# Table of effective electron mass, band gap and volume per atom for crystals of space group P2/m

We calculated the effective electron mass, band gap and volume per atom of 9 crystals of space group P2/m with optB88-vdW, using CP2K. The results are listed below. The mean atomic mass is not a calculated result. It follows directly from the formula.

\begin{tabular}{lrrrr}
\hline
crystal & electron mass (mₑ) & mean atomic mass (u) & band gap (eV) & volume per atom (Å³) \\
\hline
ZnHgPb6Te8 & 0.14 & 158.12 & 0.4 & 35.74 \\
ZnHgPb6S8 & 0.22 & 110.35 & 0.9 & 27.00 \\
CaLuScTe2Se2 & 0.38 & 96.16 & 0.6 & 29.16 \\
HfPtS4 & 0.43 & 83.64 & 0.7 & 20.78 \\
Hf3GeO8 & 0.56 & 61.34 & 2.4 & 11.84 \\
GeSn3O8 & 0.14 & 46.40 & 0.4 & 12.00 \\
YScAl2N4 & 0.37 & 30.48 & 0.7 & 10.79 \\
Ti3GeO8 & 0.77 & 28.69 & 1.5 & 10.43 \\
Si3GeO8 & 0.44 & 23.74 & 3.5 & 8.44 \\
\hline
\end{tabular}

There is a tendency for the effective electron mass to be larger when the band gap is larger. The tendency does not hold for ZnHgPb6S8 and CaLuScTe2Se2. Although ZnHgPb6S8 has a larger band gap (0.9 eV against 0.6 eV), its effective electron mass of 0.22 mₑ is smaller than the 0.38 mₑ of CaLuScTe2Se2.